### Results for crystals that contain germanium: densities of states near the Fermi level

The following table holds calculated densities of states near the Fermi level for 7 crystals that contain germanium. The calculations used rSCAN and were run in GPAW. The structures entering these calculations are those obtained earlier by relaxation with LDA. The mean atomic mass is not a result of the calculations but follows directly from the formula.

| crystal | structure | mean atomic mass (u) | DOS within 0.2 eV of the Fermi level (states/eV per atom) |
|---|---|---|---|
| CaBe2Ge2 | P4/nmm | 40.7 | 0.150 |
| SiGe2C | R3m | 46.3 | 0.118 |
| BeGeBi2 | R3m | 124.9 | 0.124 |
| NbGe2 | I4/mmm | 79.4 | 0.284 |
| NiGe | Pnma | 65.7 | 0.271 |
| SiGe2Sn | P3m1 | 73.0 | 0.025 |
| BeGeAs2 | R3m | 57.9 | 0.025 |

No tendency connects the density of states near the Fermi level with the mean atomic mass among these crystals.